We calculated densities of states near the Fermi level for 8 crystals of space group Immm with LAK in VASP, and the results are collected in the table below. The geometries were taken as relaxed with PBEsol, a different method from the one used for these results. Keep in mind that the mean atomic mass is taken from the formula rather than calculated.

| crystal | DOS within 0.2 eV of the Fermi level (states/eV per atom) | mean atomic mass (u) |
|---|---|---|
| Hf2TaC3 | 0.19 | 95.66 |
| Sc3NiC4 | 0.20 | 30.20 |
| NbCr2N3 | 0.24 | 39.82 |
| Co2MoB4 | 0.25 | 36.72 |
| Co2PtSi6 | 0.26 | 53.50 |
| Hf2Nb2SiN5 | 0.34 | 64.09 |
| Ti2NbN3 | 0.39 | 38.44 |
| Ru2MoB4 | 0.44 | 48.76 |

For density of states near the Fermi level, the range runs from 0.19 states/eV per atom for Hf2TaC3 up to 0.44 states/eV per atom for Ru2MoB4. There is no obvious pattern connecting mean atomic mass with density of states near the Fermi level in the table.